What follows are the calculated minimum direct gaps of 13 crystals of space group Cm. The method was PBEsol, and the program was GPAW. The mean atomic mass needs no simulation. Each formula determines it.

| crystal | minimum direct gap (eV) | mean atomic mass (u) |
|---|---|---|
| Cd5PbTeSe5 | 1.196 | 107.64 |
| Mg3ZnCd2Te6 | 1.306 | 94.06 |
| Al2In2As3P | 0.820 | 67.42 |
| Hf3GeO8 | 3.937 | 61.34 |
| Cs2RbKS6 | 1.426 | 58.27 |
| Ta3VO10 | 0.795 | 53.84 |
| Al12BiSb4AsP6 | 0.490 | 53.36 |
| ZnGe2SnN4 | 0.796 | 48.17 |
| Sc2GaInS6 | 1.671 | 46.68 |
| Si5Ge2 | 0.587 | 40.81 |
| ScGa3O6 | 2.627 | 35.01 |
| TiSiC2 | 0.837 | 24.99 |
| SiC | 2.306 | 20.05 |

The minimum direct gap is largest for Hf3GeO8 (3.937 eV) and smallest for Al12BiSb4AsP6 (0.490 eV). In this table, the mean atomic mass and the minimum direct gap show no clear relation.